The following density, volume per atom and band gap of 6 crystals of space group P-31m that contain sulfur were calculated with VASP 6.6.1 at the PBE level. The formula alone fixes the mean atomic mass, so this column is not a computed result.

```
crystal,density (g/cm³),volume per atom (Å³),band gap (eV),mean atomic mass (u)
Zr2HfS6,4.0,25.2,1.16,61.5
ZrHf2S6,4.7,25.1,1.33,71.2
MgSn3S6,3.9,24.6,0.26,57.3
PdPt2S6,5.5,23.2,1.17,76.5
V2MoS6,3.6,20.2,0.00,43.4
Be6S,2.0,10.4,0.00,12.3
```

As a rule, though not strictly, band gaps and mean atomic masses rise together in this table. ZrHf2S6 and PdPt2S6 go against this tendency: ZrHf2S6 has the larger band gap (1.33 eV against 1.17 eV), yet its mean atomic mass is lower (71.2 u against 76.5 u).